Sheets that contain oxygen: ionisation energy, minimum direct gap and electron affinity

Calculated values of ionisation energy, minimum direct gap and electron affinity are given below for 6 sheets that contain oxygen. All were obtained with HSEsol using VASP 6.6.1. Structural relaxation was carried out in advance with PBE+D3(BJ).

```
crystal           form  ionisation energy (eV)  minimum direct gap (eV)  electron affinity (eV)
Sb2Te2O       2 layers                    4.93                    0.800                    4.15
Bi2S2O    single layer                    5.39                    1.231                    4.15
Hg6Si2O7      2 layers                    6.55                    2.681                    3.92
NiO2          4 layers                    9.47                    2.592                    7.13
SnO2      single layer                    9.71                    4.736                    5.53
V2O5          2 layers                    9.89                    3.068                    7.10
```

The ionisation energy is mostly higher where the minimum direct gap is larger. Against this trend, the ionisation energy of Hg6Si2O7 (6.55 eV) is lower than that of NiO2 (9.47 eV), even though the minimum direct gap of Hg6Si2O7 (2.681 eV) is larger than that of NiO2 (2.592 eV). The minimum direct gap ranges from 0.800 eV for Sb2Te2O to 4.736 eV for SnO2.